The table below lists the maximum shift of a host atom, defect formation energy and outward shift of the neighbours of 9 point defects in crystals that contain titanium, calculated with MACE-MPA-0 in MACE.

| crystal | crystal structure | defect | max. shift of a host atom (Å) | defect formation energy (eV) | mean outward shift of neighbours (Å) |
|---|---|---|---|---|---|
| Ti6Ga16Ni7 | Fm-3m | Ni vacancy (site 1 of 2), cell of 28 atoms | 0.1 | 0.836 | -0.09 |
| TiAl6Mo | C2/m | Al vacancy (next to 8 Al, 1 Mo and 3 Ti), cell of 23 atoms | 0.2 | 1.899 | -0.05 |
| Ti3Au | Pm-3n | Ti vacancy, cell of 31 atoms | 0.2 | 2.136 | -0.02 |
| TiNiSi4 | R-3m | Ti vacancy, cell of 23 atoms | 0.1 | 2.513 | -0.07 |
| TiCo3Rh3Mo | P4mm | Mo vacancy, cell of 31 atoms | 0.1 | 2.708 | -0.04 |
| Hf3TiO8 | I-42m | Ti-on-Hf antisite (8-fold site), cell of 24 atoms | 0.1 | 2.792 | -0.05 |
| Ti2NbCN2 | P3m1 | Ti vacancy (next to 6 N), cell of 23 atoms | 0.1 | 3.580 | 0.08 |
| Ti4TaC4 | I4/m | Ta vacancy, cell of 35 atoms | 0.1 | 4.273 | 0.05 |
| Ba2TiNbO6 | P4/mmm | O vacancy (next to 2 Ti), cell of 29 atoms | 0.2 | 5.671 | 0.18 |

At 0.18 Å, the outward shift of the neighbours of the O vacancy in Ba2TiNbO6 is the largest listed, whereas that of the Ni vacancy in Ti6Ga16Ni7, at -0.09 Å, is the smallest. On the whole, the defect formation energy follows the outward shift of the neighbours. Where the outward shift of the neighbours is larger, the defect formation energy is usually higher too. Compare the Ti vacancy in Ti3Au with the Ti-on-Hf antisite in Hf3TiO8. The former has the larger outward shift of the neighbours, -0.02 Å against -0.05 Å, but its defect formation energy is lower, 2.136 eV against 2.792 eV.